Effective electron mass and density for crystals of space group P31m

The data set covers 14 crystals of space group P31m. Their effective electron mass and density are computed values, from PBEsol calculations run in GPAW 26.7.0.

\begin{tabular}{lrr}
\hline
crystal & electron mass (mₑ) & density (g/cm³) \\
\hline
Ca6P3Br2Cl & 0.756 & 2.534 \\
Mg3TeS2 & 0.239 & 2.853 \\
Mg6TeSe5 & 0.185 & 3.398 \\
Sc5AlN6 & 0.429 & 3.685 \\
Al5GaN6 & 0.287 & 3.718 \\
Al6Sb3As2P & 0.123 & 3.851 \\
Si5GeSn3C9 & 0.309 & 5.067 \\
ZnBe3Cd2Te3Se3 & 0.141 & 5.415 \\
ZnCd5Te6 & 0.065 & 5.884 \\
SiGe5Sn3C9 & 0.320 & 6.028 \\
K4Au6S5 & 0.583 & 6.032 \\
Rb4Au6S5 & 0.598 & 6.269 \\
Cs4Au6S5 & 0.671 & 6.399 \\
Tl4Au6S5 & 0.275 & 9.409 \\
\hline
\end{tabular}

Across the set, effective electron mass ranges from 0.065 mₑ for ZnCd5Te6 to 0.756 mₑ for Ca6P3Br2Cl. The density of a crystal here gives little indication of its effective electron mass. The 4 crystals that contain tellurium have a mean effective electron mass of 0.158 mₑ. For the remaining entries the mean is 0.435 mₑ.